Crystals of three elements: densities of states near the Fermi level

The densities of states near the Fermi level listed here for 17 crystals of three elements are calculated values. We obtained them with r2SCAN-L in VASP. Before these calculations, all structures had been relaxed with PBEsol. Unlike the other columns, the mean atomic mass does not come from the calculations but from the formula of each crystal.

| crystal | mean atomic mass (u) | DOS within 0.2 eV of the Fermi level (states/eV per atom) |
|---|---|---|
| Lu2CuO4 (I4/mmm) | 68 | 0.10 |
| Gd2CuO4 (I4/mmm) | 63 | 0.10 |
| La2CuO4 (I4/mmm) | 58 | 0.11 |
| MoCS (Cmc2_1) | 47 | 0.21 |
| Hf2AsP (P6_3/mmc) | 116 | 0.24 |
| BaMn2Sn2 (I4/mmm) | 97 | 0.33 |
| Mn2Al3Co (P4/mmm) | 42 | 0.41 |
| AuSnBi (P3m1) | 175 | 0.48 |
| BaMn2Si2 (I4/mmm) | 61 | 0.50 |
| MnGaNi (P6_3/mmc) | 61 | 0.57 |
| In2Fe4Co (R-3m) | 73 | 0.58 |
| MnNiSn (P6_3/mmc) | 77 | 0.60 |
| MnNiGe (P6_3/mmc) | 62 | 0.65 |
| Ga2Fe4Co (R-3m) | 60 | 0.67 |
| FeCo2Pd (P4/mmm) | 70 | 0.80 |
| FeCo2Ni (P4/mmm) | 58 | 0.81 |
| FeCo2Pt (P4/mmm) | 92 | 0.84 |

Sorting by mean atomic mass does not put the crystals in any recognisable order of density of states near the Fermi level. Of the crystals in the table, 3 contain copper. Their density of states near the Fermi level averages 0.10 states/eV per atom, while the other crystals average 0.55 states/eV per atom. Gd2CuO4 and MnNiGe have nearly the same mean atomic mass (63 u and 62 u) but clearly different densities of states near the Fermi level: 0.10 states/eV per atom and 0.65 states/eV per atom.